A table of work function and density of states near the Fermi level for films with (001) faces

The work function and density of states near the Fermi level in this table came from r2SCAN calculations run in GPAW, one for each of the 10 films with (001) faces. Before any of this, the crystal structures had been relaxed with PBEsol.

| crystal | crystal structure | film | work function (eV) | DOS within 0.2 eV of the Fermi level (states/eV per atom) |
|---|---|---|---|---|
| MgAl2Cu(001) | Cmcm | 14.1 Å | 4.34 | 0.34 |
| TaC(001) | – | 11 Å, Ta at the surface | 3.53 | 0.33 |
| NbGe2(001) | I4/mmm | 4.2 Å | 4.44 | 0.55 |
| ScS(001) | rock salt | 7.7 Å | 2.72 | 0.45 |
| HfN(001) | rock salt | 13.6 Å | 2.11 | 0.27 |
| TiGe2(001) | – | 11 Å, Ti at the surface | 4.10 | 0.65 |
| HfC(001) | rock salt | 13.9 Å | 4.11 | 0.13 |
| NiPdSi2(001) | P2_1/m | 11.7 Å | 4.63 | 0.38 |
| Ta3V2C5(001) | – | 11 Å, V at the surface | 4.39 | 0.43 |
| Li(001) | fcc | 12.9 Å | 3.19 | 0.46 |

The highest density of states near the Fermi level in the table belonged to TiGe2(001) (0.65 states/eV per atom), and the lowest density of states near the Fermi level belonged to HfC(001) (0.13 states/eV per atom). The densities of states near the Fermi level and work functions in the table did not line up in any clear way. We grouped together the 3 crystals that contain carbon. Their density of states near the Fermi level averaged 0.30 states/eV per atom, while the other crystals averaged 0.44 states/eV per atom.